The calculations used r2SCAN in GPAW 26.7.0 and cover 15 crystals that contain scandium. For each, the table gives the density, mean nearest-neighbour distance and formation energy.

```
crystal       structure  density (g/cm³)  mean nearest-neighbour distance (Å)  formation energy (eV/atom)
Sc2TiGeO7            Cm            3.795                                1.837                      −3.157
LuScAl2O6         Fm-3m            6.356                                1.972                      −3.243
ScGaO3              R32            5.029                                2.003                      −2.911
Sc3AlInN5            Cm            5.199                                2.141                      −1.480
YScAl2N4           Pmmm            4.593                                2.183                      −1.383
SrScGeH           P-6m2            4.077                                2.472                      −0.680
ScRhS      half-Heusler            5.768                                2.562                      −1.169
ScNiSb     half-Heusler            6.673                                2.631                      −1.003
K2LiScCl6         Fm-3m            2.291                                2.687                      −2.325
ScRhTe     half-Heusler            7.375                                2.721                      −1.219
ScCl2          fluorite            3.001                                2.751                      −1.883
Sc2Al          P6_3/mmc            3.041                                2.910                      −0.400
ScGeBiTe4         I-4m2            6.279                                2.935                      −0.482
ScCd2       cubic Laves            6.899                                3.006                      −0.218
ScHf5             P-62m           11.465                                3.128                      −0.012
```

ScHf5 shows the highest formation energy, −0.012 eV/atom. At the other end, LuScAl2O6 has the lowest formation energy, −3.243 eV/atom. On the whole, the formation energy and the mean nearest-neighbour distance rise together, with a higher formation energy mostly matching a larger mean nearest-neighbour distance. SrScGeH and ScCl2 run against this tendency. SrScGeH has the higher formation energy of the two (−0.680 eV/atom against −1.883 eV/atom), yet its mean nearest-neighbour distance is smaller (2.472 Å against 2.751 Å). Another counterexample is YScAl2N4. Although its formation energy (−1.383 eV/atom) is higher than that of K2LiScCl6 (−2.325 eV/atom), its mean nearest-neighbour distance (2.183 Å) is smaller than that of K2LiScCl6 (2.687 Å). The 3 crystals that contain oxygen have a mean formation energy of −3.104 eV/atom, compared with −1.021 eV/atom for the others.